Below are calculated densities of states near the Fermi level for 17 crystals that contain zirconium. The method throughout is r2SCAN, and the code is GPAW. Keep in mind that the mean atomic mass is fixed by the formula and is not an output of the calculations.

| crystal | structure | mean atomic mass (u) | DOS within 0.2 eV of the Fermi level (states/eV per atom) |
|---|---|---|---|
| ZrN | NiAs type | 53 | 0.27 |
| Zr3WN4 | P-6m2 | 64 | 0.35 |
| ZrTi2CN2 | P3m1 | 38 | 0.37 |
| ZrNb3Mo2C3 | P3m1 | 66 | 0.49 |
| ZrV2N3 | P-3m1 | 39 | 0.71 |
| ScZrInC | P-6m2 | 66 | 0.55 |
| ZrTa2WSi4 | Pmm2 | 94 | 0.37 |
| ZrNbPb2O6 | P4mm | 69 | 0.25 |
| Zr2NbSiC4 | P3m1 | 44 | 0.37 |
| ZrPd3Si2Ge2 | Pm | 76 | 0.46 |
| ZrNbFe2 | Amm2 | 74 | 1.02 |
| ZrAl3 | I4/mmm | 43 | 0.25 |
| ZrTi2N3 | Immm | 38 | 0.41 |
| ZrNbNi2 | Pm | 75 | 0.98 |
| SrZrTi2O6 | P4/mmm | 37 | 0.49 |
| LaZr3Si4 | Pm | 66 | 0.43 |
| Zr2CoSi2 | C2/m | 60 | 0.67 |

Although ZrPd3Si2Ge2 and ZrNbNi2 are close in mean atomic mass (76 u and 75 u), they are well apart in density of states near the Fermi level (0.46 states/eV per atom and 0.98 states/eV per atom). In this table, the mean atomic mass and the density of states near the Fermi level show no clear relation to each other.